Crystals of four elements: density, formation energy and volume per atom

We calculated the density, formation energy and volume per atom of 15 crystals of four elements. The method was PBE+D3(BJ), and the program was VASP.

| crystal | structure | density (g/cm³) | formation energy (eV/atom) | volume per atom (Å³) |
|---|---|---|---|---|
| PtMoTe2Se2 | P3m1 | 8.76 | −0.18 | 22.3 |
| WMoS2O2 | P-6m2 | 7.27 | −1.30 | 14.3 |
| TiW3Se2S6 | Imm2 | 7.24 | −0.91 | 18.2 |
| GeSnBi4Se8 | Cm | 7.20 | −0.37 | 27.3 |
| TiReTeS3 | P3m1 | 6.45 | −0.64 | 19.7 |
| CuBiSbCl | P3m1 | 6.07 | −0.12 | 29.4 |
| BiSb3Se2S4 | Cm | 5.73 | −0.35 | 24.9 |
| AgBiH4O4 | P2/m | 5.71 | −0.86 | 11.2 |
| Sb2SeSI2 | Pmn2_1 | 5.65 | −0.51 | 29.8 |
| ZnBe2CdTe4 | Cm | 5.61 | −0.30 | 26.1 |
| HfSnP2Cl2 | Pm | 5.45 | −0.76 | 21.8 |
| TiMo3Se2S6 | Cm | 5.36 | −0.95 | 17.7 |
| TaSn4SeS9 | P3m1 | 5.16 | −0.60 | 22.0 |
| Zn2Cd2TeS3 | P3m1 | 4.96 | −0.57 | 24.2 |
| CuSbCl2F2 | Pmn2_1 | 4.45 | −1.24 | 18.3 |

The formation energy of CuBiSbCl is the highest in this set, at −0.12 eV/atom. At the other end, WMoS2O2 has a formation energy of −1.30 eV/atom. Sorting by volume per atom roughly sorts the crystals by formation energy as well. Where the volume per atom is larger, the formation energy is usually higher. An example against the trend is Sb2SeSI2. Its volume per atom of 29.8 Å³ exceeds the 22.3 Å³ of PtMoTe2Se2. Its formation energy of −0.51 eV/atom is nonetheless lower than that of PtMoTe2Se2, which is −0.18 eV/atom.